## Calculated volume per atom and minimum optical phonon frequency for crystals that contain copper

This brief collects calculated values of volume per atom and minimum optical phonon frequency for 19 crystals that contain copper. All calculations were done with LDA in CP2K 2026.2.

```
crystal        structure  volume per atom (Å³)  min. optical phonon at Γ (cm⁻¹)
AlTlCu              Fmmm                 18.82                             28.4
Ga2Cu2Se3S            C2                 20.24                             69.7
Al3CoCu             P3m1                 13.39                            186.9
ZnGaCuSe3             Cm                 21.38                             59.9
Cu2ZnSnSe4         I-42m                 22.15                             58.1
Cu2ZnSnS4          I-42m                 18.88                             76.8
CuSnO2            P4/nmm                 13.82                             19.5
LaTi2CuO6         P4/mmm                 11.15                           -132.1
ZnCu2GeSe4         I-42m                 20.95                             60.7
AlCuSe2            I-42d                 20.86                             67.7
CuAsPCl             P3m1                 17.68                             44.9
AlCuSn              Fmmm                 16.96                             81.6
GaCuI4              C2/m                 29.82                             32.3
GaTlCu2S4            I-4                 19.54                             68.8
CuBiNCl              R3m                 16.90                            -84.6
TlCuTe2            I-42d                 30.25                             38.4
GaCuAsCl             R3m                 17.22                             65.3
Al2Cu       antifluorite                 15.23                            269.6
CuSbS2              P3m1                 21.03                             21.5
```

The minimum optical phonon frequency is highest for Al2Cu and lowest for LaTi2CuO6, with values of 269.6 cm⁻¹ and -132.1 cm⁻¹. In this table, the minimum optical phonon frequency and the volume per atom show no clear relation to each other. Taking only the 5 crystals that contain aluminium, the minimum optical phonon frequency averages 126.8 cm⁻¹. The remaining crystals average 28.5 cm⁻¹. Imaginary phonon frequencies are given here as negative values. A structure with one or more of them is not stable in this form. These results say nothing about whether each crystal can actually be made. Some are known only from calculations.